For 8 crystals of space group P4/nmm, the table gives transverse speed of sound, mean nearest-neighbour distance and elastic constant C13. Everything in it was computed with PBE in the unnamed plane-wave code.

```
crystal  transverse speed of sound (km/s)  mean nearest-neighbour distance (Å)  C13 (GPa)
BaClF                                2.02                               2.8636         32
CaCdPF                               2.24                               2.5493         35
SrClF                                2.43                               2.7213         36
NbPO5                                3.59                               1.6034         41
LaHS                                 2.76                               2.6530         52
LuHS                                 2.75                               2.4371         55
TaPO5                                3.43                               1.6201         65
ZrHfN2                               3.85                               2.2650        112
```

ZrHfN2 has the highest elastic constant C13 in the table (112 GPa), and BaClF has the lowest elastic constant C13 (32 GPa). Broadly, the crystals with a higher transverse speed of sound are the ones with a higher elastic constant C13, though there are exceptions.

NbPO5 and LuHS go against it. The transverse speed of sound of NbPO5 is higher than that of LuHS (3.59 km/s and 2.75 km/s), but the elastic constant C13 of NbPO5 is lower: 41 GPa compared with 55 GPa. Taking the 3 crystals that contain fluorine as one group, their mean elastic constant C13 is 34 GPa, while the other crystals average 65 GPa.